**Calculated density of states near the Fermi level, volume per atom and density of crystals of space group Pmmm**

Below are density of states near the Fermi level, volume per atom and density for 7 crystals of space group Pmmm. These are calculated values, obtained with PBE in VASP. The mean atomic mass needs no calculation. It is fixed by the formula.

```
crystal,DOS within 0.2 eV of the Fermi level (states/eV per atom),volume per atom (Å³),density (g/cm³),mean atomic mass (u)
Ti3NbSi2Ge2,0.62,15.8,5.77,55
Ta2ZnPb,0.58,19.1,13.80,159
Al3GaAu2,0.39,19.4,7.78,91
Ti2TaNbSi4,0.54,15.3,6.52,60
ZrHf3AsC3,0.23,14.5,10.56,92
Ti2V2Si3Ge,0.66,14.2,5.17,44
Cu3CS,0.74,12.9,6.06,47
```

For Cu3CS the density of states near the Fermi level is 0.74 states/eV per atom, the highest value here. For ZrHf3AsC3 it is 0.23 states/eV per atom, the lowest value. In most cases, the crystal with the higher density of states near the Fermi level has the lower mean atomic mass. The tendency does not hold for Ta2ZnPb and Al3GaAu2. Here Ta2ZnPb has the higher density of states near the Fermi level, 0.58 states/eV per atom against 0.39 states/eV per atom, but a higher mean atomic mass, 159 u against 91 u.

The calculated volumes are from PBE. They are usually slightly larger than measured, so the densities are slightly low. Calculations of this kind do not show whether all of these crystals can be made. Some exist only on paper.